We calculated the maximum gap near the Fermi level and defect formation energy of 10 point defects in crystals that contain nitrogen with PBEsol, using Quantum ESPRESSO 7.5, and the results are collected in the following table.

```
crystal     crystal structure                                                                      defect  max. gap near the Fermi level (eV)  defect formation energy (eV)
Ge3N4                  P6_3/m                                            N interstitial, cell of 29 atoms                                 0.3                         4.486
ScGaN2                   R-3m                                                 N vacancy, cell of 27 atoms                                 0.8                         3.429
GaAl3N4                 P-43m                                                 N vacancy, cell of 31 atoms                                 2.5                         5.365
ScIn3N4                P4/mmm  In-on-Sc antisite, −3% biaxial strain in the (001) plane, cell of 32 atoms                                 0.3                         3.988
YAl2N3                 Cmc2_1                                   N vacancy (5-fold site), cell of 35 atoms                                 1.4                         4.776
Al3Ga2BN6                P31m                                         Al-on-Ga antisite, cell of 36 atoms                                 3.5                        −1.654
SiGe5N8                   I-4                           Si-on-Ge antisite (site 2 of 2), cell of 28 atoms                                 2.1                        −2.446
Ga3AlN4                 P-43m                                                Al vacancy, cell of 31 atoms                                 1.7                         9.333
Al2Ga2InN5                R3m                                   N vacancy (site 3 of 5), cell of 29 atoms                                 1.1                         3.977
Ga2InN3                  P3m1                           In-on-Ga antisite (site 4 of 4), cell of 36 atoms                                 0.4                         1.078
```

We find no systematic dependence of the defect formation energy on the maximum gap near the Fermi level among these crystals.

The energies of the neutral defects studied here correspond to the exchange of atoms with the pure elements.